# Calculated Fermi velocity and volume per atom for crystals of space group P-6m2

We ran PBEsol calculations in VASP 6.6.1 for 10 crystals of space group P-6m2, and the table shows the resulting Fermi velocity and volume per atom.

| crystal | mean Fermi velocity (×10⁵ m/s) | volume per atom (Å³) |
|---|---|---|
| LaAlSi | 4.145 | 22.3 |
| MnZnS2 | 2.212 | 19.4 |
| Hf2V | 2.739 | 18.7 |
| Al3Rh | 5.305 | 15.1 |
| Al3Co | 3.877 | 14.0 |
| Ni2GeP | 5.411 | 12.8 |
| Fe2SeS | 2.536 | 12.8 |
| CoNiPd2 | 2.558 | 12.7 |
| VSnH | 2.646 | 12.3 |
| CoNi2Cu | 2.844 | 10.6 |

The volume per atom does not follow the Fermi velocity in any obvious pattern within this set.